Results for crystals of space group Cm: band gaps

Entries: 8 crystals of space group Cm. Columns: band gaps, as calculated with DD-RSH-CAM in VASP. Structures were relaxed beforehand with r2SCAN. The mean atomic mass follows directly from the formula and is not a calculated value.

| crystal | mean atomic mass (u) | band gap (eV) |
|---|---|---|
| Zn2AlAgSe3S | 66.82 | 3.0 |
| MgCd5S6 | 64.89 | 3.0 |
| Zn2AlAgSeS3 | 55.10 | 3.5 |
| Si2GeSn3N8 | 42.64 | 2.7 |
| MgTaVO6 | 39.13 | 5.1 |
| MgAlGaO4 | 26.43 | 7.2 |
| YScC3N6 | 23.09 | 4.0 |
| Li3Al2GaO6 | 20.04 | 5.3 |

Of all entries, MgAlGaO4 has the largest band gap at 7.2 eV, while Si2GeSn3N8 has the smallest at 2.7 eV. The mean atomic mass tends to fall as the band gap rises, with some exceptions. The comparison between Zn2AlAgSe3S and Si2GeSn3N8 breaks the pattern. The band gap is 3.0 eV for Zn2AlAgSe3S and 2.7 eV for Si2GeSn3N8, but the mean atomic mass of Zn2AlAgSe3S, 66.82 u, is higher than the 42.64 u found for Si2GeSn3N8. The 3 crystals that contain oxygen have a mean band gap of 5.9 eV. The others average 3.2 eV. Whether every crystal here can actually be made is not settled by calculations of this kind. Some are known only on paper.